For 9 crystals that contain tin, the mean nearest-neighbour distance and density listed in the table are results of calculations carried out with MACE 0.3.16 at the MACE-MPA-0 level. Only the mean atomic mass is independent of the calculations, being determined by the formula alone.

```
crystal              mean nearest-neighbour distance (Å)  mean atomic mass (u)  density (g/cm³)
Sn2SbCl (R-3m)                                    3.0990                    99             5.35
InAg6Sn (P4/mmm)                                  2.9982                   110             9.49
Li2CdSn (Heusler)                                 2.9066                    61             5.38
SnSe2 (Fd-3m)                                     2.7546                    92             5.48
MgSnAs2 (R3m)                                     2.6183                    73             4.24
SiGe4Sn3 (R3)                                     2.5622                    84             5.56
Ba2CaSn3O9 (Amm2)                                 2.2085                    54             6.32
Sr2HfSnO6 (Pmna)                                  2.1726                    57             6.84
Na2SnSbCO7 (P2_1/m)                               1.8182                    34             3.66
```

The largest mean nearest-neighbour distance in the set belongs to Sn2SbCl (3.0990 Å), and the smallest to Na2SnSbCO7 (1.8182 Å). Taken together, the entries show the mean atomic mass growing with the mean nearest-neighbour distance in most cases, so that a larger mean nearest-neighbour distance mostly goes with a higher mean atomic mass. One pair that goes against it is Li2CdSn and SiGe4Sn3. Although Li2CdSn has the larger mean nearest-neighbour distance, 2.9066 Å compared with 2.5622 Å, its mean atomic mass of 61 u is lower than the 84 u of SiGe4Sn3.